The table below lists the elastic constant C33 and volume per atom of 13 crystals of three elements, calculated with rev-vdW-DF2 in CP2K.

```
crystal            C33 (GPa)  volume per atom (Å³)
SrAl2Te4 (I422)           76                33.364
Sn2TeSe (P4/mmm)         116                31.124
KSnP (P6_3mc)             43                30.196
Sc4GeTe7 (P-3m1)          46                29.779
Hg2SeS (P-4m2)            57                28.717
Hg5Te4Se (I4/mmm)         77                28.277
Cd2Bi2Se5 (P-3m1)         52                26.950
Cd2TeS (P4/mmm)          110                24.896
CaHfAs2 (R-3m)           125                22.801
Zn2SeS (P-4m2)            88                21.686
Ti2Se3S (P3m1)            39                21.511
SiPbC2 (P-6m2)            24                18.758
ZrTiC2 (P4/mmm)          499                11.709
```

At 499 GPa, ZrTiC2 has the highest elastic constant C33 in the table, and SiPbC2, at 24 GPa, has the lowest. Knowing the elastic constant C33 of a crystal in this table gives little indication of its volume per atom.